Distance to the site's neighbours, change in volume per atom and maximum gap near the Fermi level of point defects in crystals that contain phosphorus

For 15 point defects in crystals that contain phosphorus, the distance to the site's neighbours, change in volume per atom and maximum gap near the Fermi level were calculated with LDA. The calculations were done in CP2K 2026.2. The table shows the results.

```
crystal,crystal structure,defect,mean distance to neighbours (Å),change in volume (%),max. gap near the Fermi level (eV)
Ga4InP5,R3m,25% Zn,2.340,-0.88,0.77
Ga7As2P5,R3m,"Ge-doped, cell of 42 atoms",2.382,0.50,0.81
Ga2AsP,P-4m2,12.5% Se,2.512,0.98,0.90
Al6SbAs4P,C222,12.5% Te,2.679,1.78,1.00
AlP,zinc blende,6.25% Br,2.737,1.06,1.05
AlGaIn2P4,P-4m2,25% Sn,2.515,0.43,1.07
ZnSiAsP,Cc,"Al-doped, cell of 32 atoms",2.366,0.68,1.08
Al3Ga2As3P2,Cm,25% S,2.421,0.13,1.18
CdSiP2,I-42d,10% Ga,2.397,-0.94,1.20
Al5AsP4,R3m,"S-doped, cell of 30 atoms",2.414,-0.49,1.20
Al2PBrCl2,P2/m,"Zr-doped, cell of 24 atoms",2.519,1.66,1.27
Al2GaAs2P,I-4m2,25% Se,2.521,0.76,1.32
GaAlP2,P-4m2,"Mg-doped, cell of 32 atoms",2.473,1.14,1.48
Al4AsP3,Pm,6.25% Zn,2.361,-0.31,1.59
As2PN5,Cm,12.5% Ge,1.796,-0.15,1.98
```

- The columns for distance to the site's neighbours and change in volume per atom show a trend. The change in volume per atom mostly increases as the distance to the site's neighbours increases.
- Comparing CdSiP2 with 10% Ga and As2PN5 with 12.5% Ge shows an exception. The distance to the site's neighbours is larger for CdSiP2 with 10% Ga (2.397 Å) than for As2PN5 with 12.5% Ge (1.796 Å). The change in volume per atom, however, is smaller for CdSiP2 with 10% Ga (−0.94 %) than for As2PN5 with 12.5% Ge (−0.15 %).
- A similar distance to the site's neighbours does not mean a similar change in volume per atom. AlGaIn2P4 with 25% Sn and Zr-doped Al2PBrCl2 show this with a distance to the site's neighbours of 2.515 Å and 2.519 Å, but a change in volume per atom of 0.43 % and 1.66 %.